## Worked example: the minimum optical phonon frequency, volume per atom and maximum zone-centre phonon frequency without LO shift of crystals that contain cadmium

For 7 crystals that contain cadmium, the minimum optical phonon frequency, volume per atom and maximum zone-centre phonon frequency without LO shift were computed with PET-MAD-S 1.6. The program used was UPET. The table summarises the results. The column of mean atomic masses requires no calculation of this kind, since it is determined by the formula alone.

\begin{tabular}{lrrrr}
\hline
crystal & min. optical phonon at Γ (cm⁻¹) & volume per atom (Å³) & mean atomic mass (u) & max. phonon at Γ, no LO shift (cm⁻¹) \\
\hline
ZnCdO2 (R3m) & 63.60 & 13.861 & 52.45 & 550.73 \\
CaCd3O4 (Pm-3m) & 100.80 & 13.175 & 55.16 & 398.60 \\
MgZn2CdS4 (P3m1) & 40.06 & 21.750 & 49.46 & 382.21 \\
MgCd4Se5 (I-4m2) & 35.73 & 28.296 & 86.88 & 300.02 \\
CdHgTeS (P3m1) & 27.24 & 30.294 & 118.16 & 236.15 \\
CaZnCdSb2 (P3m1) & 50.45 & 27.334 & 92.28 & 171.06 \\
CdAu4 (R-3m) & 30.69 & 18.215 & 180.06 & 142.94 \\
\hline
\end{tabular}

The volume per atom ranges from 13.175 Å³ for CaCd3O4 to 30.294 Å³ for CdHgTeS. When we compare volume per atom and minimum optical phonon frequency, we find that they tend to move in opposite directions: a larger volume per atom mostly goes with a lower minimum optical phonon frequency. Not every crystal fits this picture. For CaZnCdSb2 the volume per atom is 27.334 Å³, which is larger than the 18.215 Å³ of CdAu4, but for CdAu4 the minimum optical phonon frequency is 30.69 cm⁻¹, and that of CaZnCdSb2, 50.45 cm⁻¹, is higher.